**Point defects in crystals that contain copper and their calculated gap between filled and empty levels and maximum atomic spin moment**

Below are calculated values of the gap between filled and empty levels and maximum atomic spin moment for 7 point defects in crystals that contain copper, obtained with mBEEF in VASP 6.6.1. Before the calculations, the structures were relaxed with a different method, r2SCAN.

| crystal | crystal structure | defect | gap between filled and empty levels (eV) | max. spin moment of an atom (μB) |
|---|---|---|---|---|
| Cu2AgPS4 | Pmn2_1 | Sb-doped, cell of 32 atoms | 0.000 | 0.2 |
| Ga2CuAsSe2 | I-4m2 | Bi-doped, cell of 30 atoms | 0.000 | 0.2 |
| BaCu3O4 | Cmmm | 16.7% Li | 0.000 | 0.6 |
| Cu2HgSiTe4 | I-42m | Bi-doped, cell of 40 atoms | 0.030 | 0.2 |
| Cu2ZnSnS4 | I-42m | Cr-doped, cell of 40 atoms | 0.247 | 3.7 |
| Cu2GeO4 | I4_1/amd | S-doped, cell of 28 atoms | 0.638 | 0.7 |
| BaCu2O2 | I4_1/amd | Ni-doped, cell of 30 atoms | 1.331 | 0.9 |

The maximum atomic spin moment tends to follow the gap between filled and empty levels, being larger for most crystals whose gap between filled and empty levels is larger. Bi-doped Cu2HgSiTe4 and BaCu3O4 with 16.7% Li go against this tendency: with a gap between filled and empty levels of 0.030 eV, Bi-doped Cu2HgSiTe4 exceeds BaCu3O4 with 16.7% Li (0.000 eV) in this respect, yet its maximum atomic spin moment, 0.2 μB, is smaller than that of BaCu3O4 with 16.7% Li, 0.6 μB. Averaged over the 3 crystals that contain oxygen, the gap between filled and empty levels is 0.656 eV, whereas the remaining crystals average 0.069 eV.